Calculations with PBE in GPAW 26.7.0 gave the density of states near the Fermi level, mean nearest-neighbour distance, work function and surface energy of 13 films that contain carbon, which are collected in the table below.

```
crystal         crystal structure    film  DOS within 0.2 eV of the Fermi level (states/eV per atom)  mean nearest-neighbour distance (Å)  work function (eV)  surface energy (J/m²)
Ti2C(11-20)                  R-3m   7.7 Å                                                        1.1                                2.065               3.120                    2.9
MoC(10-10)              NiAs type   5.0 Å                                                        0.8                                2.104               4.500                    2.3
TaVC2(11-20)                 R-3m   4.6 Å                                                        0.6                                2.085               4.145                    3.3
TiNbAlC(11-20)              P-6m2   7.7 Å                                                        0.6                                2.257               3.439                    2.5
ZrNbC2(11-20)                R-3m   4.9 Å                                                        0.5                                2.196               3.662                    3.3
Ge3C(11-20)                   R3m   5.5 Å                                                        0.5                                2.113               4.615                    0.6
TaNbC2(11-20)               P-6m2   3.7 Å                                                        0.3                                2.063               3.915                    2.1
WSiC2(10-10)               P6_3mc  10.8 Å                                                        0.3                                1.900               4.308                    1.5
SiC(001)                rock salt   8.1 Å                                                        0.3                                2.029               4.683                    1.3
Al2CS(11-20)                 R-3m   4.8 Å                                                        0.3                                2.044               4.048                    1.6
Si4C(110)                    C2/m   9.5 Å                                                        0.3                                2.118               4.356                    1.0
TaSiC2(11-20)                 R3m   8.0 Å                                                        0.2                                1.915               4.104                    1.8
Si2GeC(11-20)                 R3m   7.1 Å                                                        0.2                                2.008               4.670                    1.1
```

The work function and the surface energy generally moved in opposite directions: a larger work function mostly went with a lower surface energy. One exception was MoC(10-10), whose work function of 4.500 eV was larger than the 4.048 eV of Al2CS(11-20), while its surface energy, 2.3 J/m², was higher than that of Al2CS(11-20), 1.6 J/m². A mean surface energy of 1.3 J/m² was found for the 5 crystals that contain silicon, against 2.3 J/m² for the rest.